For 18 crystals of space group R3m that contain tin, the volume per atom, elastic constant C11 and elastic constant C13 were calculated in MACE 0.3.16 at the MACE-MPA-0 level and are listed below.

```
crystal	volume per atom (Å³)	C11 (GPa)	C13 (GPa)
GeSnC3	12.7	215.2	99.74
Zn4SnO5	13.5	128.1	56.60
Ni3Cu3Sn2	13.6	210.0	80.82
CdSnO3	13.9	128.3	96.54
BaZrHfSnO6	15.2	235.7	78.06
Li4Au2SiSn	15.8	125.5	32.37
Ni3Ag3Sn2	16.1	153.7	80.22
CoCu2Ag3Sn2	16.9	127.8	68.16
Cu3Ag3Sn2	17.1	94.8	67.93
CaSnO2	17.2	92.5	39.31
Cu2Ag3PdSn2	17.3	128.9	68.67
Hf2CoAuSn2	20.7	196.2	89.23
Cd4SnTeS4	23.1	81.0	44.46
Pt3SnPbTeS	23.7	45.5	48.34
Si3GeSn	23.8	117.2	46.90
Si6SnPb	24.3	99.5	36.82
SrZrAg2Sn2	26.0	93.9	47.99
ZnSnSeS	28.5	51.0	14.74
```

By and large, elastic constant C11 decreases as volume per atom increases across these crystals. Against the tendency, Hf2CoAuSn2 shows a larger volume per atom than Li4Au2SiSn (20.7 Å³ vs. 15.8 Å³), while its elastic constant C11 is higher (196.2 GPa vs. 125.5 GPa). With a volume per atom of 13.5 Å³ for Zn4SnO5 and 13.6 Å³ for Ni3Cu3Sn2, the two are close in volume per atom. Their elastic constants C11, 128.1 GPa and 210.0 GPa, are not.